Below are 6 point defects in crystals that contain nickel with their maximum atomic spin moment, maximum atomic orbital moment and density of states near the Fermi level. All values are calculated: PBEsol+SOC, run in VASP. Structural relaxation was done separately, with r2SCAN.

\begin{tabular}{lrrrrr}
\hline
crystal & crystal structure & defect & max. spin moment of an atom (μB) & max. orbital moment of an atom (μB) & DOS within 0.4 eV of the Fermi level (states/eV per atom) \\
\hline
Ni & fcc & Nb-doped, cell of 27 atoms & 0.593 & 0.05 & 1.48 \\
FeNi3 & Cu3Au type & Re-doped, cell of 32 atoms & 2.980 & 0.06 & 0.98 \\
AlNi & CsCl type & Ti-doped, cell of 32 atoms & 0.618 & 0.00 & 0.55 \\
NiPdGe & P4/nmm & 25\% Fe & 1.460 & 0.04 & 0.52 \\
Al2NiO4 & spinel & Sn-doped, cell of 56 atoms & 1.525 & 0.22 & 0.41 \\
NiSi2 & fluorite & Mn-doped, cell of 24 atoms & 3.297 & 0.02 & 0.29 \\
\hline
\end{tabular}

The density of states near the Fermi level is highest for Nb-doped Ni, with 1.48 states/eV per atom, and lowest for Mn-doped NiSi2, with 0.29 states/eV per atom. Crystals with a larger maximum atomic spin moment mostly have a lower density of states near the Fermi level. One exception: Re-doped FeNi3 has a larger maximum atomic spin moment than NiPdGe with 25% Fe, 2.980 μB against 1.460 μB, but its density of states near the Fermi level is higher, 0.98 states/eV per atom against 0.52 states/eV per atom.